### Table of crystals that contain oxygen: band gaps

Below, the band gaps of 6 crystals that contain oxygen are shown. These values were obtained from r2SCAN+D3(BJ) calculations in the unnamed plane-wave code. Relaxation of the structures was done beforehand, with PBE+D3(BJ). No calculation gives the mean atomic mass. It is read from the formula.

| crystal | structure | band gap (eV) | mean atomic mass (u) |
|---|---|---|---|
| W2S3O3 | Cmm2 | 0.0 | 63.98 |
| NbWO4 | P-6m2 | 0.0 | 56.79 |
| CaMg2HgO4 | R3m | 1.6 | 44.16 |
| LiGeH3O3 | Pna2_1 | 4.0 | 16.32 |
| LiSiH3O3 | Pna2_1 | 5.2 | 10.76 |
| LiH3CO3 | Pna2_1 | 5.8 | 8.75 |

Crystals with a larger band gap mostly have a lower mean atomic mass. This is a tendency, not a strict rule.